Calculations with LAK in VASP gave band gaps for 17 crystals with the wurtzite structure. The table collects the results. The structures used here come from an earlier relaxation with PBEsol. No calculation enters the mean atomic mass. It is fixed by the composition.

| crystal | band gap (eV) | mean atomic mass (u) |
|---|---|---|
| SiC | 3.158 | 20 |
| MgO | 4.319 | 20 |
| AlP | 2.663 | 29 |
| GaN | 2.759 | 42 |
| ZnS | 3.399 | 49 |
| SiGe | 1.019 | 50 |
| ZnSe | 2.475 | 72 |
| CdS | 2.037 | 72 |
| AlSb | 1.556 | 74 |
| InAs | 0.645 | 95 |
| CdSe | 1.502 | 96 |
| ZnTe | 2.205 | 96 |
| TaN | 0.000 | 97 |
| WN | 0.000 | 99 |
| TaP | 0.000 | 106 |
| CdTe | 1.493 | 120 |
| TaAs | 0.000 | 128 |

The crystals ZnTe and TaN have nearly the same mean atomic mass, 96 u and 97 u. Their band gap differs clearly, with 2.205 eV for ZnTe and 0.000 eV for TaN. Crystals with a higher mean atomic mass mostly have a smaller band gap. The rule has exceptions. The tendency fails for ZnTe and SiGe. The mean atomic mass is 96 u for ZnTe and 50 u for SiGe. The band gap is 2.205 eV for ZnTe and 1.019 eV for SiGe, so that of ZnTe is larger.